### Maximum shift of a host atom, defect formation energy and outward shift of the neighbours of aluminium vacancies, calculated values

The table below lists the maximum shift of a host atom, defect formation energy and outward shift of the neighbours of 15 aluminium vacancies. I calculated all values with MACE-MPA-0 in MACE.

```
crystal,crystal structure,defect,max. shift of a host atom (Å),defect formation energy (eV),mean outward shift of neighbours (Å)
AlInSbAs,R3m,"Al vacancy, cell of 27 atoms",0.260,1.5,-0.258
AlGa2InSb4,Pmm2,"Al vacancy, cell of 31 atoms",0.276,1.4,-0.252
InAlSb2,P-4m2,"Al vacancy, cell of 31 atoms",0.250,1.3,-0.233
GaAlAs2,P3m1,"Al vacancy (site 1 of 4), cell of 47 atoms",0.219,3.5,-0.203
Al4AsP3,Pm,"Al vacancy (site 8 of 8), cell of 31 atoms",0.374,3.7,-0.185
Al4Ga4AsP7,P3m1,"Al vacancy (site 2 of 4), cell of 47 atoms",0.214,4.0,-0.115
TaNb3Al12,P2/m,"Al vacancy (site 2 of 6), cell of 31 atoms",0.128,2.2,-0.046
TiAl6Mo,C2/m,"Al vacancy (next to 8 Al, 1 Mo and 3 Ti), cell of 23 atoms",0.170,1.9,-0.046
TaNbAl6,P4/mmm,"Al vacancy (next to 8 Al, 2 Nb and 2 Ta), cell of 31 atoms",0.105,2.2,-0.045
TaAl,R-3m,"Al vacancy, cell of 31 atoms",0.062,2.1,-0.025
AlCo,CsCl type,"Al vacancy, cell of 31 atoms",0.035,3.3,-0.014
Al2RuB6,R-3m,"Al vacancy, cell of 35 atoms",0.417,-0.2,0.083
VAlC2,P6_3mc,"Al vacancy, cell of 31 atoms",0.161,4.6,0.141
AlInO3,R3c,"Al vacancy, cell of 39 atoms",0.243,10.3,0.169
Al2GaP3,Cm,"Al vacancy (site 4 of 4), cell of 23 atoms",0.862,3.6,0.305
```

I looked for a connection between the defect formation energy and the maximum shift of a host atom but see none that is clear. The 3 crystals that contain phosphorus have a mean maximum shift of a host atom of 0.483 Å. For the others the mean is 0.194 Å.

The defects are neutral, and their energies are for atoms exchanged with the pure elements.